Silicon vacancies in crystals that contain germanium: maximum shift of a host atom, defect formation energy and outward shift of the neighbours

Here we look at 9 silicon vacancies in crystals that contain germanium. Their maximum shift of a host atom, defect formation energy and outward shift of the neighbours were calculated with PET-OMat-S in UPET and are given in the table.

```
crystal    crystal structure                                       defect  max. shift of a host atom (Å)  defect formation energy (eV)  mean outward shift of neighbours (Å)
Si5Ge4Sn3               P3m1   Si vacancy (site 2 of 5), cell of 35 atoms                           2.09                           1.0                                −0.475
Si7Ge4C3                 R3m   Si vacancy (site 4 of 7), cell of 41 atoms                           0.49                           1.1                                −0.474
SiGe3Sn2                P3m1  Si vacancy (next to 4 Sn), cell of 35 atoms                           0.53                           1.3                                −0.374
Si7Ge8Sn                  Cm   Si vacancy (site 1 of 7), cell of 31 atoms                           0.54                           2.2                                −0.263
SiGe3                   P3m1   Si vacancy (site 1 of 3), cell of 35 atoms                           0.21                           2.5                                −0.173
Ti2SiGe                 Pmmm                 Si vacancy, cell of 31 atoms                           0.13                           1.8                                −0.019
Si5GeN8                   Pm   Si vacancy (site 1 of 5), cell of 27 atoms                           0.24                          11.1                                 0.139
Si14GeSn                Amm2   Si vacancy (site 7 of 7), cell of 31 atoms                           0.83                           3.0                                 0.258
Si6GeC3                   Cm   Si vacancy (site 6 of 6), cell of 29 atoms                           0.41                           1.4                                 0.328
```

Crystals with a higher defect formation energy mostly have a larger outward shift of the neighbours as well. The Si vacancy in SiGe3 and the Si vacancy in Si6GeC3 go against this. Although the Si vacancy in SiGe3 has the higher defect formation energy of the two, 2.5 eV against 1.4 eV, its outward shift of the neighbours is smaller, −0.173 Å against 0.328 Å.

Throughout, the defects carry no charge, and the atoms added or removed are exchanged with the pure elements.